## Bulk modulus, volume per atom and density of crystals that contain aluminium

Listed here are 18 crystals that contain aluminium with their bulk modulus, volume per atom and density, as calculated with PET-OMAD-S in UPET 0.3.1.

| crystal | structure | bulk modulus (GPa) | volume per atom (Å³) | density (g/cm³) |
|---|---|---|---|---|
| AlP | zinc blende | 82.9 | 20.5 | 2.351 |
| Al2S3 | R-3c | 99.6 | 17.1 | 2.918 |
| Al3Ga3Sb2As2P2 | Pm | 61.5 | 23.8 | 4.337 |
| AlAgSeS | P-4 | 63.9 | 22.3 | 4.577 |
| Al2InSbAs2 | P3m1 | 54.4 | 26.4 | 4.619 |
| Al2In2SbAs2P | Amm2 | 58.2 | 26.2 | 4.644 |
| Sc4AlGaN6 | C2 | 212.9 | 10.4 | 4.789 |
| YSc2AlN4 | Cm | 176.9 | 11.3 | 4.793 |
| Ti8VAlC3N3 | P3m1 | 182.9 | 11.3 | 4.956 |
| Al2In3SbAs4 | Cm | 54.7 | 27.2 | 5.005 |
| Ti6AlInC2 | P4/mmm | 146.5 | 14.5 | 5.191 |
| Al2In2SbAs2N | Pmm2 | 67.5 | 22.5 | 5.240 |
| Al2GaInB2Sb6 | C2 | 60.0 | 25.7 | 5.337 |
| TiNbAlC | P-6m2 | 146.1 | 13.9 | 5.361 |
| TiTa2Al9 | C2/m | 115.5 | 15.6 | 5.800 |
| AlNi | P4/mmm | 155.6 | 11.7 | 6.062 |
| TiTaAl2 | I4/mmm | 129.9 | 16.0 | 7.355 |
| AlIr | CsCl type | 227.1 | 13.4 | 13.630 |

A larger volume per atom mostly goes with a lower bulk modulus in this table. AlIr has a larger volume per atom than YSc2AlN4 (13.4 Å³ against 11.3 Å³), yet its bulk modulus is higher: 227.1 GPa against 176.9 GPa. The highest bulk modulus in the table belongs to AlIr (227.1 GPa), the lowest to Al2InSbAs2 (54.4 GPa). Taking only the 6 crystals that contain antimony, I get a mean bulk modulus of 59.4 GPa. For the rest the mean is 145.0 GPa.